Minimum direct gap, electron affinity and ionisation energy in films that contain oxygen

We use VASP to calculate, with HSE06, the minimum direct gap, electron affinity and ionisation energy of 12 films that contain oxygen. The table collects the results. PBE supplies the relaxed structures on which these calculations rest.

| crystal | crystal structure | film | minimum direct gap (eV) | electron affinity (eV) | ionisation energy (eV) |
|---|---|---|---|---|---|
| MgO(001) | rock salt | 6.4 Å | 4.80 | 1.5 | 6.343 |
| CaLaAlO4(100) | I4mm | 5.6 Å | 3.06 | 1.8 | 4.812 |
| YTaO4(100) | I-4m2 | 8.0 Å | 5.45 | 2.6 | 7.643 |
| HfTiO4(100) | I-4m2 | 7.8 Å | 4.90 | 3.3 | 7.920 |
| MgZnO2(11-20) | R-3m | 7.6 Å | 2.30 | 3.4 | 5.692 |
| Cu3AuSO(11-20) | R3m | 6.6 Å | 2.24 | 3.8 | 5.978 |
| TiO2(101) | rutile | 10.0 Å | 3.63 | 4.1 | 7.746 |
| Mg2ZnCdO4(11-20) | R3m | 7.8 Å | 2.65 | 4.2 | 6.836 |
| Ga2O3(100) | – | 12 Å, Ga at the surface | 3.78 | 4.5 | 8.253 |
| SiGeO4(010) | Cmmm | 12.4 Å | 3.83 | 5.2 | 8.998 |
| GeO2(100) | rutile | 4.5 Å | 4.30 | 5.8 | 9.895 |
| GeSnO4(010) | Cmmm | 13.3 Å | 2.33 | 6.4 | 8.584 |

The electron affinity ranges from 1.5 eV for MgO(001) to 6.4 eV for GeSnO4(010). Crystals with a larger electron affinity mostly have a higher ionisation energy as well. The tendency fails for Cu3AuSO(11-20) against YTaO4(100): the electron affinity of Cu3AuSO(11-20) is larger (3.8 eV versus 2.6 eV), and still its ionisation energy is lower (5.978 eV versus 7.643 eV). On average, the electron affinity is 5.8 eV for the 3 crystals that contain germanium and 3.2 eV for the others.